### Calculated minimum direct gap and effective electron mass of crystals that contain tellurium

We calculated the minimum direct gap and effective electron mass for 13 crystals that contain tellurium with r2SCAN in the unnamed code, and the results are listed below. Before these calculations, the crystal structures had been relaxed with a different method, PBEsol. Unlike the other columns, the mean atomic mass is not calculated from the crystal structure but from the formula alone.

```
crystal       structure  mean atomic mass (u)  minimum direct gap (eV)  electron mass (mₑ)
WTeO6               R-3                 50.93                      2.8               0.602
Pb3TeSeS           P3m1                143.37                      0.7               0.149
Zn5Te3S2            R3m                 77.38                      0.8               0.170
ZnPb6Te7           R-3m                157.27                      0.8               0.141
SrZnTeO            Cmcm                 74.15                      0.9               0.366
Zn3TeO6              R3                 41.97                      1.9               0.258
Zn5TeSe2S2         Imm2                 67.66                      1.7               0.152
ZnCdTe2            P3m1                108.25                      1.4               0.115
Ge4Sn2Te3Se3         Cm                 95.64                      0.4               0.161
CdPb3Te4           R-3m                155.55                      1.0               0.140
Zn5Te2S3             C2                 67.83                      2.1               0.158
ZnCd3HgTe5           Cm                124.12                      0.9               0.077
Zn2TeSe              P2                 84.33                      1.1               0.105
```

The largest minimum direct gap belongs to WTeO6 (2.8 eV), and the smallest to Ge4Sn2Te3Se3 (0.4 eV). The mean atomic mass and the minimum direct gap tend to move in opposite directions: where the mean atomic mass is higher, the minimum direct gap is mostly smaller. The trend is not followed by CdPb3Te4 and Ge4Sn2Te3Se3. The mean atomic mass of CdPb3Te4 is higher (155.55 u, against 95.64 u for Ge4Sn2Te3Se3), while the minimum direct gap of CdPb3Te4, at 1.0 eV, is larger than the 0.4 eV of Ge4Sn2Te3Se3. On average, the minimum direct gap is 1.9 eV for the 3 crystals that contain oxygen and 1.1 eV for the remaining ones.